For 6 crystals of space group P4/nmm, the table gives elastic constant C11, elastic constant C13 and volume per atom. The values come from r2SCAN+rVV10 calculations that I run in VASP.

```
crystal  C11 (GPa)  C13 (GPa)  volume per atom (Å³)
WSe3         79.11       7.81                33.479
SnPbO2       90.44      18.52                18.637
SnO         109.06      14.70                17.159
LaHS        158.81      60.49                18.006
LuHS        195.84      62.33                14.254
WO3         358.58      95.03                13.859
```

I see a tendency for the elastic constant C13 to be higher in crystals whose elastic constant C11 is higher. Compare SnO with SnPbO2. The elastic constant C11 is 109.06 GPa for SnO and 90.44 GPa for SnPbO2. The elastic constant C13 is 14.70 GPa and 18.52 GPa. So SnO has the higher elastic constant C11 and yet the lower elastic constant C13. Of all the crystals here, WO3 comes out with the highest elastic constant C13 (95.03 GPa), while WSe3 has the lowest (7.81 GPa).